### Formation energy, elastic constant C13 and lattice parameter a for a set of crystals of space group I4/mcm

Below are calculated formation energy, elastic constant C13 and lattice parameter a for 6 crystals of space group I4/mcm. The calculations used PBEsol and ran in SIESTA 5.4.2.

| crystal | formation energy (eV/atom) | C13 (GPa) | a (Å) |
|---|---|---|---|
| Ba2Mg | -0.03 | 11.1 | 8.789 |
| GaInTe2 | -0.30 | 21.9 | 8.252 |
| NaGaSe2 | -0.88 | 13.4 | 7.512 |
| NaGaS2 | -1.07 | 11.3 | 7.153 |
| InRuSn4 | -0.06 | 54.1 | 6.955 |
| Al2Cu | -0.16 | 61.8 | 6.022 |

- At the top for elastic constant C13 stands Al2Cu, with 61.8 GPa. At the bottom stands Ba2Mg, with 11.1 GPa.
- Sort the crystals by lattice parameter a, and the elastic constant C13 mostly falls as you go.
- The tendency does not hold for GaInTe2 and NaGaS2. With 8.252 Å against 7.153 Å, GaInTe2 has the larger lattice parameter a, but with 21.9 GPa against 11.3 GPa, its elastic constant C13 is higher.